Results for crystals that contain arsenic: static permittivity, band gap and electronic permittivity

All values below come from PBEsol calculations in the unnamed code and give the static permittivity, band gap and electronic permittivity of 7 crystals that contain arsenic.

```
crystal            static relative permittivity  band gap (eV)  electronic relative permittivity
B2AsP (Cm)                                  9.7           0.92                             9.550
BAs (zinc blende)                          10.0           1.08                             9.867
Al7As6P (R3m)                              11.4           1.29                             9.323
Al2GaAsP2 (Cm)                             11.7           1.33                             9.554
Al4GaInAs2P4 (C2)                          11.9           1.33                             9.656
Al5InAs6 (C222)                            12.3           1.36                            10.169
RbAsF6 (R-3)                                5.8           5.40                             2.003
```

As a rule, where the electronic permittivity is higher, the static permittivity is higher too. Exceptions exist, among them BAs and Al2GaAsP2. The electronic permittivity of BAs is higher (9.867 versus 9.554), while its static permittivity is lower (10.0 versus 11.7). Of all entries, RbAsF6 shows the lowest static permittivity, 5.8, and Al5InAs6 the highest static permittivity, 12.3. Of the crystals listed, 4 contain aluminium. Their mean static permittivity is 11.8, that of the others 8.5.